### Volume per atom and density of crystals of space group P6/mmm that contain antimony

The table covers 8 crystals of space group P6/mmm that contain antimony. Its columns give the volume per atom and density, computed with PBE in VASP. One column is different: the mean atomic mass is taken from the formula, not from the calculations.

```
crystal     volume per atom (Å³)  mean atomic mass (u)  density (g/cm³)
La2SbAs3                    46.8                 104.1            3.689
In3Sb2As                    26.5                 110.5            6.918
BSb2As3                     36.0                  79.8            3.683
Sb5O                        28.2                 104.1            6.132
Ba3SbS2                     39.4                  99.6            4.196
Sn2Sb                       27.7                 119.7            7.177
AlIn2Sb2As                  41.6                  95.8            3.829
RbGe2Sb3                    30.7                  99.3            5.371
```

The highest density belongs to Sn2Sb, with 7.177 g/cm³. The lowest density belongs to BSb2As3, with 3.683 g/cm³. On the whole, a crystal with a higher density has a smaller volume per atom. This is a tendency, not a law. AlIn2Sb2As is an exception. Its density is higher than that of BSb2As3 (3.829 g/cm³ against 3.683 g/cm³). Yet its volume per atom is larger: 41.6 Å³ against 36.0 Å³. The atoms of AlIn2Sb2As take up more room than those of BSb2As3. Even so, AlIn2Sb2As is denser. Its atoms average 95.8 u, compared with 79.8 u. Since density is mean atomic mass over volume per atom, the heavier atoms explain it fully. A near match in density (3.689 g/cm³ for La2SbAs3, 3.683 g/cm³ for BSb2As3) does not mean a near match in volume per atom. Here it is 46.8 Å³ against 36.0 Å³. As a rule, PBE gives slightly large volumes. The densities are then slightly too low.